This table contains 10 crystals of space group P-62m. Their density and density of states near the Fermi level were computed in CP2K 2026.2 with LDA.

```
crystal      density (g/cm³)  DOS within 0.2 eV of the Fermi level (states/eV per atom)
Ni6BAs2                  9.1                                                      0.248
Ni6Si2B                  8.0                                                      0.422
ZnNiAg                   9.5                                                      0.423
Ni6BC2                   8.7                                                      0.455
TiCrP                    6.0                                                      0.504
Mo6Si2Ge                 9.1                                                      0.566
Ti6Si2Ge                 5.1                                                      0.608
LaZnNi                   7.9                                                      0.675
Ti3Co3Si2Ge              6.6                                                      0.740
Sc6CoTe2                 5.3                                                      1.208
```

For ZnNiAg a density of 9.5 g/cm³ was obtained, the highest in the set, and for Ti6Si2Ge one of 5.1 g/cm³, the lowest. Crystals with a higher density tend to have a lower density of states near the Fermi level.

An exception is found in Mo6Si2Ge and Ni6Si2B: the density of Mo6Si2Ge is higher (9.1 g/cm³ against 8.0 g/cm³), yet its density of states near the Fermi level is higher (0.566 states/eV per atom against 0.422 states/eV per atom). A deviation of the same kind is observed for LaZnNi relative to TiCrP. The density of LaZnNi is higher, at 7.9 g/cm³ against 6.0 g/cm³, but a higher density of states near the Fermi level is obtained for it (0.675 states/eV per atom against 0.504 states/eV per atom). Averaged over the 3 crystals that contain titanium, the density is 5.9 g/cm³, while the remaining crystals average 8.2 g/cm³.